The table collects calculated minimum direct gaps for 17 crystals that contain oxygen. The method was PBE+D2, and the program Quantum ESPRESSO 7.5. All structures had first been relaxed with PBEsol, and the calculations were then done on them. Unlike the other columns, the mean atomic mass was not calculated but taken from the formula.

```
crystal,minimum direct gap (eV),mean atomic mass (u)
NaLiAl2O4 (C2/m),5.69,18.49
SiO2 (P4_32_12),5.62,20.03
MgZr2O5 (Cmcm),4.49,35.84
GeO2 (P3_221),3.53,34.88
MgZnO2 (R-3m),3.01,30.42
Al2GaInO6 (Cm),2.93,33.45
MgV2O6 (C2/m),2.72,24.69
Nb2O5 (P2/m),2.60,37.97
Nb2O5 (Pbam),2.58,37.97
ZrTi2SnO8 (I-4),2.51,36.14
MgZnO2 (Pmc2_1),2.16,30.42
AlIn3O6 (R3),1.94,46.74
ScZnInO4 (R3m),1.91,41.31
MgZnO2 (P3m1),1.83,30.42
InAgO2 (P6_3/mmc),1.09,63.67
CoAgO2 (P6_3/mmc),0.62,49.70
Zn3CdO4 (P3m1),0.22,46.57
```

By and large, the minimum direct gap falls as the mean atomic mass rises in this table, so that a higher mean atomic mass usually means a smaller minimum direct gap. The tendency has exceptions. One is Nb2O5 (P2/m), which has a higher mean atomic mass than MgZnO2 (P3m1) (37.97 u against 30.42 u) but a minimum direct gap of 2.60 eV, larger than the 1.83 eV of MgZnO2 (P3m1). No crystal in the table exceeds NaLiAl2O4 in minimum direct gap, which reaches 5.69 eV there, and none falls below Zn3CdO4, at 0.22 eV.